Crystals of space group P-6 that contain sulfur: lattice parameter a, band gap and density

Below are the lattice parameter a, band gap and density of 11 crystals of space group P-6 that contain sulfur. The calculations used PBEsol as implemented in VASP 6.6.1.

| crystal | a (Å) | band gap (eV) | density (g/cm³) |
|---|---|---|---|
| Ba2CuS3 | 7.0951 | 0.0 | 3.5 |
| Ti6FeTeS | 6.9769 | 0.0 | 6.0 |
| Hf6FeTeS | 7.4874 | 0.0 | 12.9 |
| Na2Sr2CS | 7.2106 | 0.0 | 3.4 |
| Zr6FeTeS | 7.5466 | 0.0 | 7.4 |
| Y3CuTeSeS3 | 9.1338 | 1.6 | 3.4 |
| NaY3TeSeS3 | 9.5404 | 1.3 | 2.9 |
| Hf3AsPS3 | 7.0659 | 0.0 | 8.0 |
| LiY3TeSeS3 | 9.3073 | 1.6 | 3.0 |
| KY3TeSeS3 | 9.7495 | 1.1 | 2.9 |
| Y3AgTeSeS3 | 9.3328 | 1.6 | 3.5 |

The 3 crystals that contain iron have a mean density of 8.8 g/cm³, the others a mean of 3.8 g/cm³. The density and the lattice parameter a tend to move in opposite directions: a higher density usually comes with a smaller lattice parameter a. Hf6FeTeS and Ti6FeTeS run counter to this tendency. The density of Hf6FeTeS (12.9 g/cm³) exceeds that of Ti6FeTeS (6.0 g/cm³), whereas the lattice parameter a of Hf6FeTeS (7.4874 Å) is larger than that of Ti6FeTeS (6.9769 Å).

Keep in mind that such calculations do not show whether a crystal can be made. Some of the crystals listed exist only on paper.